Here we have 9 films that contain sulfur. Their band gap, electron affinity and ionisation energy were computed with HSE06@PBE, using GPAW. The structures used here had already been relaxed with LDA.

```
crystal         crystal structure    film  band gap (eV)  electron affinity (eV)  ionisation energy (eV)
Na2SO4(010)                  Fddd  11.9 Å          6.365                     1.5                    7.85
Zn2GeS4(101)                I-42m   4.7 Å          3.983                     3.1                    7.09
K2S(111)             antifluorite  16.6 Å          3.101                     0.9                    3.99
Na2S(110)            antifluorite   6.8 Å          3.052                     2.2                    5.25
AgGaS2(110)                 I-42d   5.9 Å          2.694                     4.1                    6.78
Mg3ZnS4(110)               P4/mmm  12.7 Å          2.359                     3.5                    5.87
MgSnSeS(11-20)                R3m   5.9 Å          2.284                     2.9                    5.22
ZrSnS4(110)                  Imma   7.6 Å          1.902                     4.8                    6.70
In2S3(0001)                  R-3c  11.6 Å          1.708                     5.7                    7.37
```

Of all entries, Na2SO4(010) has the largest band gap, at 6.365 eV, and In2S3(0001) the smallest, at 1.708 eV. If you compare crystals two at a time, the one with the larger electron affinity mostly has the smaller band gap. The tendency does not hold for Zn2GeS4(101) compared with Na2S(110). Although the electron affinity of Zn2GeS4(101) is larger, at 3.1 eV against 2.2 eV, its band gap of 3.983 eV is larger than the 3.052 eV of Na2S(110).